This memo covers 8 point defects in crystals that contain oxygen. For each one the table gives maximum gap near the Fermi level and maximum atomic spin moment, as calculated with PBEsol in VASP.

| crystal | crystal structure | defect | max. gap near the Fermi level (eV) | max. spin moment of an atom (μB) |
|---|---|---|---|---|
| ZrHfO4 | Pban | La-doped, cell of 24 atoms | 4.03 | 0.075 |
| ZrHfTi2O8 | Cmm2 | Bi-doped, cell of 48 atoms | 1.37 | 0.183 |
| ScNbO4 | P2/c | Sc interstitial, cell of 25 atoms | 2.36 | 0.349 |
| Si2N2O | Cmc2_1 | As-doped, cell of 30 atoms | 2.91 | 0.366 |
| YNbO4 | C2/c | 6.25% N | 2.49 | 0.463 |
| HfSnO4 | I4_1md | 6.25% N | 1.02 | 0.526 |
| MgZn5O6 | P3m1 | Cu-doped, cell of 36 atoms | 0.22 | 0.556 |
| SrTiO3 | P4/mmm | 25% V, +1.5% biaxial strain in the (001) plane | 1.18 | 0.655 |

The largest maximum gap near the Fermi level in the table belongs to La-doped ZrHfO4, at 4.03 eV, and the smallest to Cu-doped MgZn5O6, at 0.22 eV. Sorting by maximum gap near the Fermi level mostly sorts by maximum atomic spin moment in reverse: crystals with a larger maximum gap near the Fermi level generally show a smaller maximum atomic spin moment. As-doped Si2N2O goes against this: its maximum gap near the Fermi level is larger than that of Bi-doped ZrHfTi2O8 (2.91 eV against 1.37 eV), yet its maximum atomic spin moment is larger (0.366 μB against 0.183 μB).